### Calculated outward shift of the neighbours, density of states near the Fermi level and defect formation energy of sulfur vacancies

The table summarizes r2SCAN+D3(BJ) results from VASP 6.6.1 for the outward shift of the neighbours, density of states near the Fermi level and defect formation energy of 14 sulfur vacancies.

```
crystal    crystal structure                                               defect  mean outward shift of neighbours (Å)  DOS within 0.4 eV of the Fermi level (states/eV per atom)  defect formation energy (eV)
ZrHfTe2S2                 Pm  S vacancy (next to 2 Hf and 1 Zr), cell of 23 atoms                                  0.40                                                      0.419                          4.51
HfTiSe2S2                 Pm  S vacancy (next to 1 Hf and 2 Ti), cell of 23 atoms                                  0.38                                                      0.406                          2.88
ZrTaS4                  P2/m  S vacancy (next to 1 Ta and 2 Zr), cell of 23 atoms                                  0.33                                                      0.413                          3.65
TiMoTe2S2              P-6m2                          S vacancy, cell of 23 atoms                                  0.30                                                      0.433                          1.13
TiMoSe2S2               P3m1           S vacancy (next to 3 Ti), cell of 23 atoms                                  0.26                                                      0.219                          2.12
Sn2TeSe2S                 Pm                          S vacancy, cell of 23 atoms                                  0.25                                                      0.282                          1.75
TaMoSe2S2              P-6m2                          S vacancy, cell of 23 atoms                                  0.18                                                      0.193                          3.02
W3MoTe4S4                 Pm            S vacancy (site 1 of 4), cell of 23 atoms                                  0.10                                                      0.281                          2.43
Pt3Se4S2                P3m1            S vacancy (site 1 of 2), cell of 35 atoms                                  0.09                                                      0.205                          2.08
Pt2Se3S                 P3m1                          S vacancy, cell of 23 atoms                                  0.08                                                      0.270                          2.15
Mo3SnS8                P-6m2            S vacancy (site 1 of 4), cell of 35 atoms                                  0.03                                                      0.124                          3.60
TaWSe2S2                P3m1            S vacancy (next to 3 W), cell of 23 atoms                                 -0.04                                                      0.377                          4.02
TaW3S8                  Pmm2            S vacancy (site 4 of 4), cell of 23 atoms                                 -0.10                                                      0.135                          3.15
GaIn2S4                 P3m1           S vacancy (next to 3 In), cell of 27 atoms                                 -0.51                                                      0.258                          0.27
```

At one end of the range sits the S vacancy in ZrHfTe2S2, with an outward shift of the neighbours of 0.40 Å. At the other end is the S vacancy in GaIn2S4, with -0.51 Å. There is a general trend for the outward shift of the neighbours to be larger where the density of states near the Fermi level is higher. Still, there are departures from the trend, such as the S vacancy in TaWSe2S2 and the S vacancy in TiMoSe2S2. Here the S vacancy in TaWSe2S2 has the higher density of states near the Fermi level, at 0.377 states/eV per atom against 0.219 states/eV per atom, while its outward shift of the neighbours is smaller, at -0.04 Å against 0.26 Å. A similar case is the S vacancy in Pt2Se3S compared with the S vacancy in TaMoSe2S2. Although the density of states near the Fermi level of the S vacancy in Pt2Se3S is higher (0.270 states/eV per atom versus 0.193 states/eV per atom), its outward shift of the neighbours is smaller, at 0.08 Å compared with 0.18 Å. On average, the outward shift of the neighbours comes to 0.31 Å for the 3 crystals that contain titanium and to 0.07 Å for the others. Defect energies are given for neutral defects, with atoms exchanged with the pure elements.